# Calculated effective hole mass and band gap of crystals of four elements

Calculations with PBEsol in Quantum ESPRESSO gave the effective hole mass and band gap shown here. The table contains 16 crystals of four elements. These calculations start from structures relaxed with PBE. The column with the mean atomic mass comes from the formula alone.

```
crystal      structure  hole mass (mₑ)  band gap (eV)  mean atomic mass (u)
NaCNO              R3m           2.613           4.37                 16.25
CaMgZnN2          P2/c           0.401           1.24                 31.56
HfTiSi2O8        I-4m2           2.188           2.51                 34.21
MgHfAl2O6          R32           0.793           3.77                 35.28
ZrHfTiO6          P3m1           0.707           1.84                 45.95
LaY2NbO7          Cmcm           1.916           2.99                 47.42
MgZnCdS3          P3m1           0.486           1.47                 49.71
CaZn2TeS2         Imm2           0.836           0.52                 60.43
Zn5CdSe3S3        P3m1           0.295           1.01                 64.37
K4Ag2SbAs         Amm2           1.418           1.07                 71.10
MgCd3Se2S2        P3m1           0.327           0.85                 72.95
Zn3Cd3Se5S        P3m1           0.239           0.52                 80.02
YTl2AuCl6        Fm-3m           0.823           1.97                 90.73
BeCd2HgSe4          Pm           0.123           0.34                 93.79
MgZnCdTe3         P3m1           0.232           0.81                 97.48
Zn2Cd2Te3Se       Pmm2           0.130           0.49                102.17
```

Among these crystals, the effective hole mass is largest for NaCNO (2.613 mₑ). It is smallest for BeCd2HgSe4 (0.123 mₑ). The effective hole mass mostly rises with the band gap. Crystals with a larger band gap usually show a larger effective hole mass. Against the trend, the effective hole mass of CaMgZnN2 is smaller than that of CaZn2TeS2, at 0.401 mₑ against 0.836 mₑ. This holds although the band gap of CaMgZnN2 is larger, at 1.24 eV against 0.52 eV. Likewise, MgHfAl2O6 runs against the tendency when compared with K4Ag2SbAs. Its band gap of 3.77 eV is larger than the 1.07 eV of K4Ag2SbAs. Its effective hole mass of 0.793 mₑ is smaller than the 1.418 mₑ of K4Ag2SbAs. The 5 crystals that contain oxygen have a mean effective hole mass of 1.643 mₑ. The other crystals have a mean of 0.483 mₑ.